Here are 8 crystals of space group Pm. The columns show density and mean nearest-neighbour distance. These are calculated values. The method is PBEsol, and the program is GPAW. The atomic mass values are not results of the calculations. They follow from the composition in the formula.

```
crystal,mean atomic mass (u),density (g/cm³),mean nearest-neighbour distance (Å)
Al4C2SO,22.50,2.616,1.963
ZrTi2Pb3O9,63.50,8.012,2.020
Ti4Ta2NbMoC8,52.39,8.394,2.171
Pt2TeSeS2,110.14,9.473,2.480
Zn2TeSe,84.33,5.619,2.486
MgCd3Se2S2,72.95,4.704,2.527
Cd3Pt3Sn2,144.99,12.684,2.710
GePbTe2,133.76,7.247,2.890
```

GePbTe2 has the largest mean nearest-neighbour distance in the table, at 2.890 Å. Al4C2SO has the smallest, at 1.963 Å. The mean atomic mass and the mean nearest-neighbour distance tend to rise together. A higher mean atomic mass usually comes with a larger mean nearest-neighbour distance. Some crystals may not follow. Pt2TeSeS2 and MgCd3Se2S2 break this trend. Pt2TeSeS2 has the higher mean atomic mass of the two, 110.14 u against 72.95 u. Yet its mean nearest-neighbour distance is smaller: 2.480 Å against 2.527 Å.